**Elastic constant C33, Young's modulus, mean nearest-neighbour distance and bulk modulus of crystals of two elements**

Below are the elastic constant C33, Young's modulus, mean nearest-neighbour distance and bulk modulus for 11 crystals of two elements. All values were calculated with MACE-MPA-0 using MACE.

| crystal | structure | C33 (GPa) | Young's modulus (GPa) | mean nearest-neighbour distance (Å) | bulk modulus (GPa) |
|---|---|---|---|---|---|
| CaEu | WC type | 34.62 | 24 | 3.9104 | 15 |
| SiSe2 | I-42d | 41.24 | 36 | 2.3111 | 23 |
| Ge3Pb | P-6m2 | 79.62 | 46 | 2.5404 | 47 |
| SiO2 | P3_121 | 92.94 | 91 | 1.6259 | 35 |
| SiO2 | P3_221 | 93.43 | 91 | 1.6259 | 35 |
| MoPb2 | P6_422 | 166.96 | 81 | 2.9881 | 71 |
| Co2Cu | I4/mmm | 227.42 | 209 | 2.4610 | 167 |
| TiW2 | CdI2 type | 356.10 | 256 | 2.7346 | 253 |
| MnFe7 | P-6m2 | 407.67 | 245 | 2.4112 | 218 |
| Cr5Mo3 | P4/mmm | 473.57 | 278 | 2.5739 | 280 |
| PtIr9 | P-6m2 | 499.58 | 362 | 2.7257 | 365 |

Of all the crystals listed, PtIr9 has the highest elastic constant C33 (499.58 GPa) and CaEu the lowest (34.62 GPa). A higher elastic constant C33 mostly goes with a higher Young's modulus in this table. The tendency does not hold for MoPb2 and SiO2 (P3_121): MoPb2 has the higher elastic constant C33, 166.96 GPa against 92.94 GPa, but a lower Young's modulus, 81 GPa against 91 GPa. The 3 crystals that contain silicon have a mean elastic constant C33 of 75.87 GPa. For the others, the mean is 280.69 GPa.